## Calculated elastic constant C11, bulk modulus, longitudinal speed of sound and density of crystals that contain nickel

Here we summarize PBEsol calculations in VASP of the elastic constant C11, bulk modulus, longitudinal speed of sound and density for 6 crystals that contain nickel.

```
crystal       structure  C11 (GPa)  bulk modulus (GPa)  longitudinal speed of sound (km/s)  density (g/cm³)
NiSe2              Pa-3      180.2                 111                                4.92             7.25
Al2Ni      antifluorite      197.9                 120                                6.81             4.19
CaNi2Si2         I4/mmm      200.0                 115                                6.37             4.75
TiNiRuSi2         I-4m2      263.2                 191                                6.75             6.39
ZrNiGe           P6_3mc      282.4                 156                                5.91             7.93
Ni4Re              I4/m      404.2                 275                                5.93            12.62
```

The density is highest for Ni4Re, with 12.62 g/cm³, and lowest for Al2Ni, with 4.19 g/cm³. The density and the longitudinal speed of sound tend to move in opposite directions, so a higher density usually comes with a lower longitudinal speed of sound. One exception is Ni4Re, with a density of 12.62 g/cm³ and a longitudinal speed of sound of 5.93 km/s, compared with NiSe2, with a density of 7.25 g/cm³ and a longitudinal speed of sound of 4.92 km/s. Its density is higher, but its longitudinal speed of sound is higher.